### Volume per atom and minimum optical phonon frequency of crystals of four elements

PET-OMAD-S calculations in UPET gave the volume per atom and minimum optical phonon frequency listed here for 16 crystals of four elements.

```
crystal     structure  volume per atom (Å³)  min. optical phonon at Γ (cm⁻¹)
TaW2CN2         P-6m2                  10.3                            116.8
TaVMoC2           R3m                  11.2                             89.3
Hf2NbC2N         I4mm                  11.5                            123.0
Al2Ga3InN6         Cm                  11.7                             94.7
NbW3Si7Ge        I4mm                  13.8                            130.7
Zr2HfTiN2        Amm2                  14.6                            -87.2
MgCuPdSn        F-43m                  16.0                             89.0
Al2GaInP4         R3m                  21.5                             48.1
Ga4InAs2P3        R3m                  22.2                             40.4
YPbPS          P4/mmm                  23.6                             51.1
Mg2PbPBr3      P4/mmm                  26.0                             14.6
CdSnTeSe       P4/mmm                  26.6                            -43.5
SrMgCuSb2        P3m1                  26.7                             58.2
Cd4SnSeS4       I-4m2                  27.0                            -43.4
Ca2Mg4Bi3P       P3m1                  27.2                             43.1
AlIn2SbAs2       P3m1                  28.3                             35.8
```

Volume per atom and minimum optical phonon frequency mostly run opposite: a larger volume per atom usually comes with a lower minimum optical phonon frequency. SrMgCuSb2 goes against this: its volume per atom is larger than that of Zr2HfTiN2 (26.7 Å³ against 14.6 Å³), yet its minimum optical phonon frequency is higher (58.2 cm⁻¹ against -87.2 cm⁻¹). NbW3Si7Ge tops the table in minimum optical phonon frequency with 130.7 cm⁻¹, while Zr2HfTiN2 is at the bottom with -87.2 cm⁻¹. Similar volume per atom does not mean similar minimum optical phonon frequency: SrMgCuSb2 and Cd4SnSeS4 have 26.7 Å³ and 27.0 Å³, but 58.2 cm⁻¹ and -43.4 cm⁻¹. In this table a negative frequency denotes an imaginary mode. Its presence means the structure is unstable as given. These calculations say nothing about whether each crystal can be made, and some of them have only been proposed on paper.